## Crystals that contain hafnium: band gaps

The following table covers 13 crystals that contain hafnium and gives their band gaps as calculated with revPBE in ABINIT 10.8.3. A prior PBEsol relaxation fixes the structures used here. The mean atomic mass column reflects the formula of each crystal, not a computed value. Measured band gaps are usually larger than those that revPBE gives.

```
crystal           structure  band gap (eV)  mean atomic mass (u)
HfN               rock salt            0.0                  96.2
HfNb3O8                C2/m            0.0                  48.8
HfSiO4                 Cmmm            2.0                  45.1
HfPbO3                 P4mm            2.4                  86.7
HfTi3O8                C222            2.4                  37.5
Ba2HfTiO6            P4/mmm            2.5                  59.7
HfPbO3     cubic perovskite            2.6                  86.7
HfSi4GeN8               I-4            2.6                  34.0
Sr2HfTiO6              I4/m            2.9                  49.8
Sr2ZrHfO6            P4/mmm            3.6                  54.1
BaHf2PbO6              Pmm2            3.7                  79.8
HfO2               fluorite            4.0                  70.2
Zr3HfO8               P-4m2            4.2                  48.3
```

Across the table, the mean atomic mass and the band gap vary without a clear connection. With a mean atomic mass of 48.8 u for HfNb3O8 and 48.3 u for Zr3HfO8, the two match closely, yet their band gaps differ clearly: 0.0 eV against 4.2 eV.